The table below lists the net spin moment per atom, density and mean nearest-neighbour distance of 9 crystals of space group P4/mmm, calculated with PBEsol in VASP. The mean atomic mass requires no calculation. It is obtained from the formula of each crystal.

| crystal | mean atomic mass (u) | net moment per atom (μB) | density (g/cm³) | mean nearest-neighbour distance (Å) |
|---|---|---|---|---|
| La2TiGaO6 | 49.14 | 0.069 | 6.925 | 2.096 |
| HfRuSn2O6 | 61.30 | 0.104 | 7.937 | 2.144 |
| V2MnFe | 53.17 | 0.129 | 7.755 | 2.451 |
| CoRuBi2O6 | 67.40 | 0.291 | 9.625 | 2.075 |
| Sr2MnSnO6 | 44.49 | 0.300 | 6.054 | 2.078 |
| Sr2MnCoO6 | 38.51 | 0.521 | 5.913 | 2.034 |
| FeNi6Sn | 65.84 | 0.611 | 9.482 | 2.483 |
| Fe2CoCu | 58.54 | 1.651 | 8.832 | 2.496 |
| MnFe3 | 55.62 | 1.799 | 8.597 | 2.405 |

The highest density in the table belongs to CoRuBi2O6, at 9.625 g/cm³, while the lowest is that of Sr2MnCoO6, at 5.913 g/cm³. Crystals with a higher mean atomic mass tend to have a higher density as well, although the relation is not strict.

Compared with Fe2CoCu, HfRuSn2O6 has the higher mean atomic mass (61.30 u against 58.54 u) and nevertheless the lower density (7.937 g/cm³ against 8.832 g/cm³), contrary to the tendency. The lower density of HfRuSn2O6 compared with Fe2CoCu follows entirely from the space its atoms occupy. The volume per atom of HfRuSn2O6 is 12.82 Å³, whereas that of Fe2CoCu is 11.01 Å³, and this difference outweighs the heavier atoms of HfRuSn2O6, since density equals mean atomic mass divided by volume per atom. Averaged over the 4 crystals that contain manganese, the density is 7.080 g/cm³. For the others, the mean is 8.560 g/cm³.

These results do not indicate whether all of the crystals can be made. Some of them remain purely theoretical.